I used VASP with PBE to calculate the Fermi velocity, formation energy and volume per atom of 9 crystals that contain copper. The table collects the results. The mean atomic mass in the table is not a calculated result. It follows from the formula.

```
crystal,structure,mean Fermi velocity (×10⁵ m/s),formation energy (eV/atom),mean atomic mass (u),volume per atom (Å³)
NiCuSn2,P-3m1,8.38,-0.14,89.9,18.4
CoCuAgSn,F-43m,4.20,0.21,87.3,15.5
NiCu2Ag,P2/m,4.84,0.14,73.4,13.2
CoCu3,R-3m,4.41,0.08,62.4,11.7
CoCu2Au,F-43m,1.98,0.20,95.7,13.5
NiCu2Ru,R3m,3.25,0.12,71.7,12.3
Co2CuPd,P4mm,3.25,0.05,72.0,12.4
CoCu2Ru,Heusler,2.53,0.39,71.8,12.5
SrCuSO,Pmmm,5.11,-1.19,49.8,18.5
```

Of the crystals listed, NiCuSn2 has the highest Fermi velocity (8.38 ×10⁵ m/s) and CoCu2Au the lowest Fermi velocity (1.98 ×10⁵ m/s). Crystals with a higher Fermi velocity mostly have a lower formation energy. I note NiCu2Ag and Co2CuPd as one departure from the rule. The Fermi velocity of NiCu2Ag (4.84 ×10⁵ m/s) is higher than that of Co2CuPd (3.25 ×10⁵ m/s), and still its formation energy, 0.14 eV/atom, is higher than 0.05 eV/atom. For the crystals that contain cobalt, 5 in all, the Fermi velocity averages 3.27 ×10⁵ m/s, while the others average 5.40 ×10⁵ m/s.

PBE usually gives volumes slightly larger than measured, and so densities slightly too low.